Calculated density of states near the Fermi level and work function for films with (001) faces

For 13 films with (001) faces, the density of states near the Fermi level and work function were calculated with SCAN in GPAW. The results are listed in the table below. Before these calculations, the structures had been relaxed with a different method, PBE.

```
crystal       crystal structure                     film  DOS within 0.2 eV of the Fermi level (states/eV per atom)  work function (eV)
WSi2(001)                I4/mmm                   15.7 Å                                                      0.230                4.64
TaC(001)              rock salt                   11.2 Å                                                      0.310                3.64
TaNb2C3(001)             I4/mmm                   20.2 Å                                                      0.313                3.62
CuAuSn2(001)               Pnnm                    8.7 Å                                                      0.344                4.57
Ca2Ag7(001)                Cmcm                   14.3 Å                                                      0.395                4.01
TiN(001)              rock salt                   10.6 Å                                                      0.416                2.83
In(001)                     bcc                   11.5 Å                                                      0.511                3.89
TiAl4(001)                    –  10 Å, Al at the surface                                                      0.568                3.80
TiTaSi4(001)                  –   9 Å, Ta at the surface                                                      0.581                4.25
BaSi(001)                  Cmcm                   10.4 Å                                                      0.590                2.49
TiSi2(001)                    –   9 Å, Ti at the surface                                                      0.717                3.71
Ta2Mo(001)                 Fmmm                   20.4 Å                                                      0.916                4.75
ZrNi(001)                  Cmcm                    6.1 Å                                                      0.972                3.92
```

- Sorted by density of states near the Fermi level, the crystals show no systematic order in work function.
- The work function ranges from 2.49 eV for BaSi(001) to 4.75 eV for Ta2Mo(001).
- Although the density of states near the Fermi level of TiTaSi4(001) (0.581 states/eV per atom) is close to that of BaSi(001) (0.590 states/eV per atom), the work function of TiTaSi4(001) is 4.25 eV, clearly different from the 2.49 eV of BaSi(001).